Calculations with r2SCAN in the unnamed plane-wave code give the formation energy, band gap, density and mean nearest-neighbour distance of the 8 crystals of space group Imma shown in the table.

\begin{tabular}{lrrrr}
\hline
crystal & formation energy (eV/atom) & band gap (eV) & density (g/cm³) & mean nearest-neighbour distance (Å) \\
\hline
BaHfTi2O7 & -3.3078 & 2.993 & 6.42 & 2.02 \\
PtSnS4 & -0.5098 & 0.927 & 5.50 & 2.43 \\
PtSnSe4 & -0.4509 & 0.516 & 6.82 & 2.55 \\
ZrTaW & 0.3187 & 0.000 & 13.28 & 2.83 \\
NbCrMo & 0.1498 & 0.000 & 8.62 & 2.66 \\
Ti2CdSi & -0.2611 & 0.000 & 6.01 & 2.71 \\
FeCoSi4 & -0.2417 & 0.000 & 4.98 & 2.31 \\
PtSnTe4 & -0.2713 & 0.000 & 7.15 & 2.75 \\
\hline
\end{tabular}

The density and the mean nearest-neighbour distance tend to rise together: where the density is higher, the mean nearest-neighbour distance is usually larger too. An exception: BaHfTi2O7 has a higher density than PtSnS4 (6.42 g/cm³ and 5.50 g/cm³), but the mean nearest-neighbour distance of BaHfTi2O7, 2.02 Å, is smaller than that of PtSnS4, 2.43 Å.